For 13 crystals of space group I-4 I calculated the longitudinal speed of sound, volume per atom, bulk modulus and transverse speed of sound with PET-OMat-S, running the calculations in UPET 0.3.1. The table lists the results.

\begin{tabular}{lrrrr}
\hline
crystal & longitudinal speed of sound (km/s) & volume per atom (Å³) & bulk modulus (GPa) & transverse speed of sound (km/s) \\
\hline
GaInCdSiAs4 & 4.4 & 25.7 & 55.1 & 2.458 \\
ZnGaInTe4 & 3.0 & 33.3 & 27.0 & 1.727 \\
Si4Ge5Sn & 5.5 & 23.3 & 65.3 & 3.308 \\
Si4SnC5 & 9.7 & 11.5 & 186.4 & 6.061 \\
ScTlAg2S4 & 3.6 & 25.4 & 50.9 & 1.403 \\
Mg4HgTe5 & 3.2 & 35.0 & 33.1 & 1.523 \\
Zn2SiGeP4 & 6.3 & 19.9 & 77.9 & 3.803 \\
Si9Sn & 7.3 & 21.6 & 79.8 & 4.342 \\
CuAgHgSiTe4 & 3.2 & 30.5 & 42.4 & 1.625 \\
ZnAg2GeTe4 & 3.2 & 31.5 & 40.0 & 1.630 \\
MgAg2SiTe4 & 3.4 & 32.0 & 38.6 & 1.692 \\
Li2AlGaTe4 & 3.3 & 30.7 & 27.2 & 1.819 \\
Si4GeC5 & 10.7 & 10.8 & 197.3 & 6.785 \\
\hline
\end{tabular}

Of all the crystals here, Mg4HgTe5 has the largest volume per atom (35.0 Å³) and Si4GeC5 the smallest volume per atom (10.8 Å³). On the whole, a larger volume per atom goes with a lower bulk modulus in this table. Against this tendency, the bulk modulus of MgAg2SiTe4 (38.6 GPa) is higher than that of Li2AlGaTe4 (27.2 GPa), although MgAg2SiTe4 has a larger volume per atom (32.0 Å³ against 30.7 Å³). Of the crystals in the table, 6 contain tellurium. Their mean volume per atom is 32.2 Å³, while the others average 19.7 Å³.